The table contains 10 films with (11-20) faces together with their ionisation energy, mean nearest-neighbour distance and band gap, which were calculated with r2SCAN in the unnamed plane-wave code.

<table>
<tr><th>crystal</th><th>crystal structure</th><th>film</th><th>ionisation energy (eV)</th><th>mean nearest-neighbour distance (Å)</th><th>band gap (eV)</th></tr>
<tr><td>Cd2PCl(11-20)</td><td>R3m</td><td>10.8 Å</td><td>5.094</td><td>2.47</td><td>1.177</td></tr>
<tr><td>Si2GeC(11-20)</td><td>P3m1</td><td>8.6 Å</td><td>4.798</td><td>2.05</td><td>0.265</td></tr>
<tr><td>Hg5Te2S3(11-20)</td><td>R3m</td><td>4.4 Å</td><td>5.454</td><td>2.52</td><td>1.631</td></tr>
<tr><td>Al2Ga2InSb5(11-20)</td><td>R3m</td><td>8.8 Å</td><td>4.906</td><td>2.67</td><td>0.978</td></tr>
<tr><td>ZnBe3Te2S2(11-20)</td><td>R3m</td><td>3.8 Å</td><td>6.237</td><td>2.17</td><td>3.599</td></tr>
<tr><td>In2CO(11-20)</td><td>P3m1</td><td>3.7 Å</td><td>5.261</td><td>2.09</td><td>0.535</td></tr>
<tr><td>MgZnSe2(11-20)</td><td>R3m</td><td>16.6 Å</td><td>6.175</td><td>2.46</td><td>2.582</td></tr>
<tr><td>Mg4Se3S(11-20)</td><td>P-6m2</td><td>11.1 Å</td><td>5.587</td><td>2.53</td><td>2.858</td></tr>
<tr><td>ZnHgTeSe(11-20)</td><td>P3m1</td><td>4.3 Å</td><td>5.797</td><td>2.49</td><td>2.413</td></tr>
<tr><td>LiNbO3(11-20)</td><td>R3c</td><td>10.3 Å</td><td>7.265</td><td>1.87</td><td>3.615</td></tr>
</table>

Crystals with a higher ionisation energy tended to have a larger band gap as well. This did not hold for In2CO(11-20) and Cd2PCl(11-20). The ionisation energy of In2CO(11-20) was higher, 5.261 eV against 5.094 eV, yet its band gap was smaller, 0.535 eV against 1.177 eV. The band gap ranged from 0.265 eV for Si2GeC(11-20) to 3.615 eV for LiNbO3(11-20).